Listed below are electron affinity, ionisation energy and surface energy for 13 films with (110) faces. None of the values is measured, since all come from PBEsol calculations in Quantum ESPRESSO.

```
crystal,crystal structure,film,electron affinity (eV),ionisation energy (eV),surface energy (J/m²)
Cs2PdF6(110),Fm-3m,9.5 Å,5.10,7.1,0.15
Pb5Te4Se(110),I4/mmm,6.4 Å,3.51,4.4,0.16
HgS(110),zinc blende,8.3 Å,4.86,5.5,0.22
Na2Se3(110),Cmc2_1,5.8 Å,3.25,4.6,0.22
ZnSe(110),zinc blende,11.9 Å,3.96,5.7,0.41
Li2S(110),antifluorite,4.0 Å,1.79,5.2,0.54
BaS(110),rock salt,15.7 Å,2.23,3.8,0.72
La2YCu3O6(110),C2/m,3.6 Å,2.22,4.1,0.76
YAuPb(110),half-Heusler,4.8 Å,3.49,3.9,1.10
Sc3InN4(110),P4/mmm,11.3 Å,3.14,4.0,1.18
NaPN2(110),I-42d,8.8 Å,2.31,5.2,1.54
Mg4ZnO5(110),C2/m,11.3 Å,3.23,5.1,2.37
SiN2(110),Pa-3,6.3 Å,5.13,5.5,4.60
```

At 4.60 J/m², the surface energy of SiN2(110) is the highest in the set. At 0.15 J/m², that of Cs2PdF6(110) is the lowest. The ionisation energy varies without a clear dependence on the surface energy. The mean surface energy is 2.44 J/m² over the 3 crystals that contain nitrogen. Over all other crystals it is 0.67 J/m².